## Worked example: mean nearest-neighbour distance, work function and density of states near the Fermi level of films with (001) faces that contain carbon

The table below lists the mean nearest-neighbour distance, work function and density of states near the Fermi level of 11 films with (001) faces that contain carbon, all calculated with PBEsol in GPAW.

```
crystal,crystal structure,film,mean nearest-neighbour distance (Å),work function (eV),DOS within 0.2 eV of the Fermi level (states/eV per atom)
Ta2NbV2C5(001),Immm,7.7 Å,2.119,4.2,0.52
LaC2(001),I4/mmm,9.8 Å,1.708,4.2,0.39
Ta2NbC3(001),Immm,9.4 Å,2.162,4.1,0.41
HfNbC2(001),–,"9 Å, Hf at the surface",2.207,3.6,0.27
HfTa2C3(001),Cmcm,4.5 Å,2.163,3.2,0.31
Hf2TaC3(001),Immm,14.5 Å,2.217,3.4,0.31
Co2C(001),Pnnm,7.1 Å,1.852,5.1,1.10
Mo2C(001),Pbcn,7.8 Å,2.060,3.7,0.77
ZrHf2C3(001),Immm,14.7 Å,2.263,3.7,0.30
VC(001),rock salt,8.2 Å,1.985,4.3,0.60
WC(001),Cmcm,7.4 Å,2.041,4.6,0.57
```

The density of states near the Fermi level ranges from 0.27 states/eV per atom for HfNbC2(001) up to 1.10 states/eV per atom for Co2C(001). Here the mean nearest-neighbour distance and the density of states near the Fermi level tend to move in opposite directions. A case that runs against it is Mo2C(001), whose mean nearest-neighbour distance of 2.060 Å exceeds the 1.708 Å of LaC2(001), while its density of states near the Fermi level of 0.77 states/eV per atom is higher than the value for LaC2(001), 0.39 states/eV per atom. Splitting the table helps: the 4 crystals that contain hafnium average 0.30 states/eV per atom in density of states near the Fermi level, while the others average 0.62 states/eV per atom.